Point defects in crystals that contain zinc: maximum shift of a host atom and outward shift of the neighbours

For 11 point defects in crystals that contain zinc, the table gives the maximum shift of a host atom and outward shift of the neighbours that PET-MAD-S 1.6+D3(BJ) calculations in UPET 0.3.1 yield.

```
crystal     crystal structure                                                             defect  max. shift of a host atom (Å)  mean outward shift of neighbours (Å)
TiZn                CsCl type                                Zn-on-Ti antisite, cell of 32 atoms                          0.050                                -0.029
NaScZn4As4               P2/m  Zn-on-As antisite (next to 1 Na, 2 Sc and 4 Zn), cell of 30 atoms                          0.121                                -0.015
ZnHgSeS                  P3m1                Zn vacancy (next to 3 S and 1 Se), cell of 31 atoms                          0.146                                -0.032
ZnSnSe2                   R3m                 Sn-on-Se antisite (next to 3 Sn), cell of 28 atoms                          0.162                                -0.160
ZnCd2HgTe4               P3m1                                Hg-on-Zn antisite, cell of 32 atoms                          0.163                                 0.136
ZnCdSeS                  P3m1                                       Cd vacancy, cell of 35 atoms                          0.229                                -0.210
Zn2BeTeS2                Imm2                  Te-on-S antisite (next to 4 Zn), cell of 30 atoms                          0.247                                 0.215
ZnCd3Se4                 P3m1                  Cd-on-Se antisite (site 4 of 4), cell of 32 atoms                          0.478                                 0.137
Cu2ZnSnS4                 I-4                                Sn-on-Zn antisite, cell of 32 atoms                          0.725                                 0.275
ZnPbTeSe                  R3m                                Te-on-Pb antisite, cell of 28 atoms                          0.993                                -0.077
Zn5CdTe6                   Cm                         Te vacancy (site 3 of 6), cell of 23 atoms                          1.151                                -0.078
```

Of all entries, the Te vacancy in Zn5CdTe6 has the largest maximum shift of a host atom, at 1.151 Å, and the Zn-on-Ti antisite in TiZn the smallest maximum shift of a host atom, at 0.050 Å. Across the table, the outward shift of the neighbours and the maximum shift of a host atom vary without any evident connection. The 4 crystals that contain tellurium have a mean maximum shift of a host atom of 0.638 Å, the others a mean of 0.273 Å.